Below you will find 6 vanadium-doped crystals, each with its gap between filled and empty levels and maximum atomic spin moment as calculated in the unnamed code with DD-r2SCANH. Before these calculations, the structures were relaxed with r2SCAN, which is a different method from the one used for the values here.

```
crystal      crystal structure                     defect  gap between filled and empty levels (eV)  max. spin moment of an atom (μB)
CdCuAgSiTe4                I-4  V-doped, cell of 40 atoms                                      0.87                               1.8
InGaZnO4                   R3m  V-doped, cell of 28 atoms                                      3.57                               1.7
Ti2GaPt2Sb               I-42d  V-doped, cell of 24 atoms                                      0.69                               1.7
BaZrO3                  I4/mcm  V-doped, cell of 40 atoms                                      3.95                               0.9
CaTiGeO5                  C2/c  V-doped, cell of 32 atoms                                      4.34                               0.9
ZrSiO4                I4_1/amd  V-doped, cell of 48 atoms                                      4.00                               0.8
```

Of the crystals in the table, V-doped CdCuAgSiTe4 has the largest maximum atomic spin moment (1.8 μB) and V-doped ZrSiO4 the smallest maximum atomic spin moment (0.8 μB). The maximum atomic spin moment and the gap between filled and empty levels mostly move in opposite directions here, with a larger maximum atomic spin moment usually meaning a smaller gap between filled and empty levels. Compare V-doped CdCuAgSiTe4 with V-doped Ti2GaPt2Sb: the maximum atomic spin moment is 1.8 μB for V-doped CdCuAgSiTe4 and 1.7 μB for V-doped Ti2GaPt2Sb, so V-doped CdCuAgSiTe4 has the larger maximum atomic spin moment. Even so, its gap between filled and empty levels of 0.87 eV is larger than the 0.69 eV of V-doped Ti2GaPt2Sb.